### The surface energy and work function of films that contain hafnium

Here the calculated surface energy and work function are shown for 7 films that contain hafnium. The values come from PBEsol calculations carried out in Quantum ESPRESSO.

| crystal | crystal structure | film | surface energy (J/m²) | work function (eV) |
|---|---|---|---|---|
| HfTi2N2O(110) | I4mm | 4.3 Å | 1.34 | 2.7 |
| ZrHfN2(110) | P4/mmm | 4.5 Å | 1.70 | 2.9 |
| ScHfSi(10-10) | P6_3/mmc | 8.1 Å | 1.74 | 3.3 |
| HfTaNbC3(010) | Imm2 | 6.7 Å | 1.77 | 3.4 |
| Hf2GaSi(100) | Pmn2_1 | 3.7 Å | 2.17 | 4.1 |
| Hf4CN(010) | Cmmm | 7.5 Å | 2.35 | 3.5 |
| HfTiC2(10-10) | R-3m | 5.5 Å | 4.20 | 4.0 |

As a general tendency, the surface energy and the work function rise together: crystals whose surface energy is higher usually have a larger work function. One exception is Hf4CN(010) compared with Hf2GaSi(100): its surface energy is higher, 2.35 J/m² against 2.17 J/m², but its work function of 3.5 eV is smaller than the 4.1 eV of Hf2GaSi(100).

Taken together, the 3 crystals in the table that contain carbon have a mean surface energy of 2.77 J/m². For the other crystals, the mean is 1.74 J/m². Looking at the surface energy column, HfTiC2(10-10) comes out on top with 4.20 J/m² and HfTi2N2O(110) at the bottom with 1.34 J/m².